Calculated mean nearest-neighbour distance, minimum direct gap and electron affinity of films that contain gallium

The table below lists 17 films that contain gallium with their mean nearest-neighbour distance, minimum direct gap and electron affinity, all calculated with r2SCAN in VASP.

| crystal | crystal structure | film | mean nearest-neighbour distance (Å) | minimum direct gap (eV) | electron affinity (eV) |
|---|---|---|---|---|---|
| AlGa2N3(100) | Cmc2_1 | 4.7 Å | 1.8547 | 1.85 | 3.8 |
| Al2GaInN4(010) | Cm | 8.1 Å | 1.8884 | 1.89 | 3.7 |
| AlGaInN3(001) | P2_1 | 9.8 Å | 1.8986 | 2.02 | 4.3 |
| AgGaS2(110) | I-42d | 8.2 Å | 2.2970 | 2.23 | 4.1 |
| GaInP2(11-20) | R3m | 4.0 Å | 2.3405 | 2.37 | 3.6 |
| Ga4InP5(010) | Cm | 7.8 Å | 2.3504 | 1.77 | 4.0 |
| AlGaAsP(11-20) | P3m1 | 9.8 Å | 2.3676 | 1.81 | 3.8 |
| GaAlAs2(11-20) | R3m | 4.0 Å | 2.3858 | 2.27 | 3.6 |
| Al2GaAs2P(010) | Imm2 | 5.9 Å | 2.3937 | 0.94 | 4.8 |
| AlGa4As5(11-20) | R3m | 6.0 Å | 2.4387 | 0.80 | 4.8 |
| Ga3In2As5(010) | Cm | 8.2 Å | 2.4771 | 1.39 | 3.8 |
| AlGa4Sb2As3(11-20) | R3m | 8.3 Å | 2.5002 | 1.41 | 4.0 |
| Ga2In2SbAs3(010) | Cm | 8.4 Å | 2.5284 | 1.22 | 3.9 |
| Ga4Sb3As(010) | Cm | 8.5 Å | 2.5440 | 1.25 | 3.9 |
| AlGa2Sb3(100) | Imm2 | 4.3 Å | 2.6083 | 1.61 | 3.8 |
| GaIn2Sb2As(010) | Imm2 | 13.3 Å | 2.6347 | 0.25 | 4.4 |
| GaTlSe2(100) | I4/mcm | 4.0 Å | 2.6387 | 1.15 | 4.7 |

For the mean nearest-neighbour distance, the range runs from 1.8547 Å for AlGa2N3(100) up to 2.6387 Å for GaTlSe2(100). Broadly speaking, the crystals whose minimum direct gap is larger are the ones whose mean nearest-neighbour distance is smaller. For AlGa2Sb3(100) against Al2GaAs2P(010) it works the other way: the larger minimum direct gap belongs to AlGa2Sb3(100) (1.61 eV against 0.94 eV), but the mean nearest-neighbour distance of AlGa2Sb3(100) is larger (2.6083 Å against 2.3937 Å). The same happens with GaInP2(11-20) and AlGa2N3(100). The minimum direct gap of GaInP2(11-20), at 2.37 eV, is larger than the 1.85 eV of AlGa2N3(100), but the mean nearest-neighbour distance of GaInP2(11-20) is larger, at 2.3405 Å against 1.8547 Å.